**Crystals that contain indium: calculated band gap, bulk modulus and volume per atom**

We calculated the band gap, bulk modulus and volume per atom of 10 crystals that contain indium at the PBEsol level with Quantum ESPRESSO. The values are listed in the table below. It is well established that PBEsol tends to give band gaps below the measured ones.

```json
[
  {"crystal": "Sc4InN5 (I4/m)", "band gap (eV)": 0.9, "bulk modulus (GPa)": 205.16, "volume per atom (Å³)": 11.419},
  {"crystal": "InAu3 (Cu3Au type)", "band gap (eV)": 0.0, "bulk modulus (GPa)": 142.82, "volume per atom (Å³)": 17.863},
  {"crystal": "In2AsN (P-4m2)", "band gap (eV)": 0.0, "bulk modulus (GPa)": 83.32, "volume per atom (Å³)": 21.160},
  {"crystal": "Li2InPt (F-43m)", "band gap (eV)": 0.0, "bulk modulus (GPa)": 82.41, "volume per atom (Å³)": 15.500},
  {"crystal": "InB3Sb4 (P-43m)", "band gap (eV)": 0.0, "bulk modulus (GPa)": 79.34, "volume per atom (Å³)": 21.602},
  {"crystal": "InAuS2 (R-3m)", "band gap (eV)": 0.8, "bulk modulus (GPa)": 66.57, "volume per atom (Å³)": 23.443},
  {"crystal": "NaInF2 (R-3m)", "band gap (eV)": 0.0, "bulk modulus (GPa)": 49.54, "volume per atom (Å³)": 15.154},
  {"crystal": "GaInCdSe4 (I-4)", "band gap (eV)": 1.0, "bulk modulus (GPa)": 34.54, "volume per atom (Å³)": 26.264},
  {"crystal": "Cs2InAgBr6 (Fm-3m)", "band gap (eV)": 0.0, "bulk modulus (GPa)": 28.84, "volume per atom (Å³)": 32.481},
  {"crystal": "In2Te5 (I4/m)", "band gap (eV)": 0.7, "bulk modulus (GPa)": 20.32, "volume per atom (Å³)": 33.031}
]
```

The bulk modulus ranges from 20.32 GPa for In2Te5 to 205.16 GPa for Sc4InN5. As a rule, though not in every case, the volume per atom is smaller for crystals whose bulk modulus is higher. In2AsN and NaInF2 provide a counterexample. The bulk modulus of In2AsN is higher (83.32 GPa against 49.54 GPa), but the volume per atom of In2AsN is larger (21.160 Å³ against 15.154 Å³).